The calculations used LAK as implemented in VASP. They were carried out for 12 crystals that contain gallium. The table gives the resulting band gaps. Structures were not relaxed in this step. They had been relaxed beforehand with r2SCAN. The mean atomic mass is not a result of the calculations. It follows from the formula.

```
crystal,structure,band gap (eV),mean atomic mass (u)
Ga4C,R-3m,0.000,58.2
Y2GaInAs4,P4/mmm,0.000,82.8
Ga3SbN2,R3,0.000,59.8
GaInAsN,Pmc2_1,0.348,68.4
Ga2SbAs,Pmm2,0.652,84.0
Ga2In3As3P2,R3m,0.735,77.1
Y6ScGaN8,P2/m,0.962,47.5
GaInCu2O4,C2/m,1.021,47.0
Sc3GaN4,C2/m,1.215,32.6
Ga5InN6,P3m1,1.500,45.6
AlGaCu2O4,Imm2,1.953,36.0
Al2GaAs2P,P3m1,1.963,50.8
```

The table shows a tendency. A higher mean atomic mass usually comes with a smaller band gap. Ga2SbAs does not fit this pattern when set beside Ga4C. Its mean atomic mass is higher, 84.0 u against 58.2 u. Its band gap is larger, 0.652 eV against 0.000 eV. A further counterexample is Al2GaAs2P compared with Sc3GaN4. The mean atomic mass of Al2GaAs2P is 50.8 u. The mean atomic mass of Sc3GaN4 is 32.6 u. Even so, the band gap of Al2GaAs2P is larger: 1.963 eV for Al2GaAs2P against 1.215 eV for Sc3GaN4.